Here we look at 17 crystals of space group Fm-3m. The table shows their densities of states near the Fermi level. We calculated these values with PBEsol, using Quantum ESPRESSO. Keep in mind how the structures were prepared. They were relaxed earlier with PBE. The column with the mean atomic mass needs no calculation. You can get it from the formula alone.

```
crystal,DOS within 0.2 eV of the Fermi level (states/eV per atom),mean atomic mass (u)
Ba2FeMoO6,0.199,52.2
Ba2ZrRuO6,0.268,56.3
ScTaGe2S6,0.336,56.4
TaRuPb2O6,0.337,79.2
Mg2ScTaS6,0.377,46.7
Ba2ZrFeO6,0.395,51.8
Ba2CoMoO6,0.454,52.6
Sr2NiWS6,0.469,61.0
Sr2CuWS6,0.497,61.5
Cs2CuF6,0.606,49.3
NaPb2Se6I,0.697,103.8
Ni3Sn,0.732,73.7
K2TlRuF6,0.757,49.8
K2CoAgF6,0.969,35.9
Cs2AuPtO6,1.222,75.4
Mn3Ga,1.366,58.6
Ni3Ag,1.634,71.0
```

The density of states near the Fermi level is highest for Ni3Ag. Its value is 1.634 states/eV per atom. The density of states near the Fermi level is lowest for Ba2FeMoO6. Its value is 0.199 states/eV per atom. Does the density of states near the Fermi level depend on the mean atomic mass here? The table gives no clear sign of it. The table contains 4 crystals that contain barium. For these, the mean density of states near the Fermi level comes to 0.329 states/eV per atom. For all others it comes to 0.769 states/eV per atom.